### Calculated mean nearest-neighbour distance and minimum optical phonon frequency of crystals that contain lead

The values in this table come from PBEsol calculations in VASP and cover the mean nearest-neighbour distance and minimum optical phonon frequency of 9 crystals that contain lead.

```
crystal,structure,mean nearest-neighbour distance (Å),min. optical phonon at Γ (cm⁻¹)
TiSnPb2O6,Imm2,2.0469,-57.4
SrTi2PbO6,I-42m,2.0973,-112.2
HgPb2TeO6,Fm-3m,2.1614,-220.5
Mg2ZrPbO6,Fm-3m,2.2115,-303.5
HgPbS2,P4/mmm,2.8321,31.3
SnPbSeS,P3m1,2.8593,38.6
Hg3PbTe4,P-43m,2.8748,12.2
SrPbSe2,R-3m,3.0841,56.1
InPb2,I4/mmm,3.3218,66.4
```

Where the minimum optical phonon frequency is higher, the mean nearest-neighbour distance is mostly larger too. Counter to this tendency, the mean nearest-neighbour distance of TiSnPb2O6 (2.0469 Å) is smaller than that of Mg2ZrPbO6 (2.2115 Å), even though the minimum optical phonon frequency of TiSnPb2O6 is higher (−57.4 cm⁻¹ vs −303.5 cm⁻¹). The largest mean nearest-neighbour distance belongs to InPb2 (3.3218 Å), the smallest to TiSnPb2O6 (2.0469 Å). We report imaginary phonon frequencies as negative numbers in the table. A structure with one or more of them is not stable in this form.